What you see in the table are the distance to the site's neighbours, change in volume per atom and substitution energy of 7 lead-doped crystals, calculated with PET-MAD-S 1.6 using UPET.

```
crystal     crystal structure                      defect  mean distance to neighbours (Å)  change in volume (%)  substitution energy (eV)
HfTa2Nb3N6               Amm2  Pb-doped, cell of 24 atoms                           2.4479                   4.5                     5.645
AlCo                CsCl type  Pb-doped, cell of 32 atoms                           2.5383                   3.5                     3.947
ZrHfTi2N4              I4/mmm  Pb-doped, cell of 32 atoms                           2.3499                   2.8                     8.134
GaInSb2                    Cm  Pb-doped, cell of 32 atoms                           3.1905                   2.2                    -0.103
Al4Ga2AsP5                 Cm  Pb-doped, cell of 36 atoms                           2.6071                   2.0                     2.246
GaInTe2                  R-3m  Pb-doped, cell of 52 atoms                           3.1768                   0.7                     0.015
Ge2Sb2Te5                  Cm  Pb-doped, cell of 36 atoms                           3.1832                   0.7                    -0.594
```

Group the crystals into those that contain gallium, 3 of them, and the others. The mean change in volume per atom is 1.6 % for the first group and 2.9 % for the second. Roughly speaking, the crystals that have the larger change in volume per atom are also the ones with the higher substitution energy, though there are exceptions. One pair that breaks the pattern is Pb-doped HfTa2Nb3N6 and Pb-doped ZrHfTi2N4. The change in volume per atom of Pb-doped HfTa2Nb3N6 is 4.5 % and that of Pb-doped ZrHfTi2N4 is 2.8 %, yet the substitution energy of Pb-doped HfTa2Nb3N6, 5.645 eV, is lower than the 8.134 eV of Pb-doped ZrHfTi2N4. These defect energies are for neutral defects, with atoms exchanged with the pure elements.